# Crystals of three elements: calculated density of states near the Fermi level and Fermi velocity

For 17 crystals of three elements, the density of states near the Fermi level and Fermi velocity were calculated with LDA using FLEUR MaX-R8.1, and the results are collected in the table. All structures used here had first been relaxed with PBEsol. Unlike the other columns, the mean atomic mass did not come from the calculations. It followed directly from the formula.

| crystal | DOS within 0.2 eV of the Fermi level (states/eV per atom) | mean Fermi velocity (×10⁵ m/s) | mean atomic mass (u) |
|---|---|---|---|
| ScVCd (I4mm) | 0.770 | 2.573 | 69 |
| TaNbMo2 (Cmmm) | 0.657 | 6.409 | 116 |
| NbMoN2 (P3m1) | 0.594 | 3.258 | 54 |
| Co2GeP (P-6m2) | 0.574 | 5.158 | 55 |
| ZrWN2 (P4/mmm) | 0.512 | 6.193 | 76 |
| SiGePb2 (C222) | 0.486 | 10.471 | 129 |
| ScAlPd2 (Heusler) | 0.473 | 6.350 | 71 |
| Ta2RuW (P4/mmm) | 0.442 | 3.810 | 162 |
| ZnAlGe (P4mm) | 0.391 | 11.152 | 55 |
| Cu2AgPt (R3m) | 0.342 | 8.766 | 108 |
| Lu2BiP (R-3m) | 0.336 | 5.456 | 147 |
| Sb2CS (R3m) | 0.289 | 7.612 | 72 |
| TiWN2 (P3m1) | 0.243 | 2.498 | 65 |
| TaAlRu2 (P4/mmm) | 0.235 | 4.839 | 103 |
| Au2BrCl (Amm2) | 0.211 | 3.682 | 127 |
| ZrTiC2 (P4/mmm) | 0.159 | 4.805 | 41 |
| ZrHfC2 (R-3m) | 0.151 | 5.836 | 73 |

The Fermi velocity ranged from 2.498 ×10⁵ m/s for TiWN2 to 11.152 ×10⁵ m/s for ZnAlGe, so these two crystals had the lowest and the highest Fermi velocity in the set. No clear connection between the Fermi velocity and the mean atomic mass was found in this set.